## Volumes per atom in crystals of space group P4/mmm

The volumes per atom of 13 crystals of space group P4/mmm follow. They were calculated with GPAW, using PBE. The mean atomic mass is not a calculated result. It follows from the formula.

| crystal | mean atomic mass (u) | volume per atom (Å³) |
|---|---|---|
| Sc2AlBN4 | 22.97 | 9.79 |
| Mg2ZrSnO6 | 35.45 | 13.36 |
| K2TaNbO6 | 44.80 | 13.03 |
| CdPbH4 | 53.94 | 12.63 |
| RbLaSn2O6 | 55.78 | 13.97 |
| NbWC2 | 75.19 | 10.80 |
| Li3TlTe2Se | 79.91 | 29.12 |
| Rb2IBr | 94.44 | 41.10 |
| CdPbSeS | 107.66 | 25.49 |
| La6GaAs | 122.26 | 29.54 |
| InAuSe | 130.25 | 28.92 |
| NbAu | 144.94 | 18.09 |
| HgPt | 197.84 | 18.11 |

As a rule, the volume per atom is larger where the mean atomic mass is higher. The rule is not strict. An exception: HgPt has a higher mean atomic mass than Rb2IBr (197.84 u against 94.44 u). Its volume per atom is smaller all the same (18.11 Å³ against 41.10 Å³). Rb2IBr has the largest volume per atom in the table, 41.10 Å³. Sc2AlBN4 has the smallest volume per atom, 9.79 Å³. Not every crystal here has been made. Calculations of this kind cannot tell which ones can be.